This section records the mean nearest-neighbour distance, minimum direct gap and electron affinity calculated for 11 films with (11-20) faces. All values came from PBE calculations carried out in VASP 6.6.1.

| crystal | crystal structure | film | mean nearest-neighbour distance (Å) | minimum direct gap (eV) | electron affinity (eV) |
|---|---|---|---|---|---|
| CsKO(11-20) | – | 8 Å, K at the surface | 2.54 | 0.473 | 1.4 |
| KCaCO3F(11-20) | P-6m2 | 5.2 Å | 1.80 | 3.839 | 1.7 |
| NaYbS2(11-20) | R-3m | 5.9 Å | 2.66 | 1.831 | 2.8 |
| MgZnO2(11-20) | P-6m2 | 3.5 Å | 1.95 | 2.731 | 3.4 |
| MgZn2SeS2(11-20) | P3m1 | 4.0 Å | 2.33 | 2.753 | 3.4 |
| In3SbP2(11-20) | P3m1 | 4.4 Å | 2.57 | 1.722 | 3.6 |
| PdTeSe(11-20) | P3m1 | 4.0 Å | 2.54 | 0.826 | 4.1 |
| GaCuO2(11-20) | P6_3/mmc | 7.6 Å | 1.88 | 0.593 | 4.2 |
| InBPN(11-20) | R3m | 10.2 Å | 1.78 | 0.277 | 4.4 |
| MgSnAs2(11-20) | – | 9 Å, As at the surface | 2.58 | 0.558 | 4.5 |
| Al2Ga3As4P(11-20) | R3m | 6.0 Å | 2.44 | 0.538 | 4.8 |

No clear relation between the electron affinity and the mean nearest-neighbour distance was apparent in this table.